**Results for arsenic vacancies: maximum shift of a host atom and outward shift of the neighbours**

The table lists the maximum shift of a host atom and outward shift of the neighbours of 14 arsenic vacancies, calculated with r2SCAN in VASP.

```
crystal,crystal structure,defect,max. shift of a host atom (Å),mean outward shift of neighbours (Å)
ScAs,rock salt,"As vacancy, cell of 31 atoms",0.056,0.06
MoAs,P6_3/mmc,"As vacancy, cell of 31 atoms",0.109,0.04
Al3SbAs2,I-4m2,"As vacancy, cell of 53 atoms",0.277,-0.17
GaAlAs2,P3m1,"As vacancy (site 5 of 6), cell of 35 atoms",0.297,-0.22
In4As3P,R3m,"As vacancy (site 3 of 3), cell of 31 atoms",0.306,-0.17
AlAs,wurtzite,"As vacancy, cell of 35 atoms",0.307,-0.22
Ga4InAs5,R3m,"As vacancy (site 2 of 5), cell of 29 atoms",0.408,-0.22
Al6SbAs5,P3m1,"As vacancy (site 2 of 5), cell of 47 atoms",0.432,-0.18
Al2In4SbAs5,Cm,"As vacancy (site 4 of 5), cell of 35 atoms",0.444,-0.20
Ga5InSb4As2,P3m1,"As vacancy (next to 1 Ga and 3 In), cell of 35 atoms",0.453,-0.44
AlIn4As5,Cm,"As vacancy (site 3 of 5), cell of 29 atoms",0.504,-0.34
In8As5P3,Pm,"As vacancy (site 2 of 5), cell of 31 atoms",0.560,-0.18
Al2GaBAs4,Pm,"As vacancy (site 4 of 4), cell of 31 atoms",0.648,0.13
GaB2As3,Imm2,"As vacancy (3-fold site), cell of 29 atoms",2.529,0.03
```

The outward shift of the neighbours does not follow the maximum shift of a host atom in any clear way here. The As vacancy in Al2GaBAs4 has the largest outward shift of the neighbours in the table, at 0.13 Å, and the As vacancy in Ga5InSb4As2 the smallest, at −0.44 Å.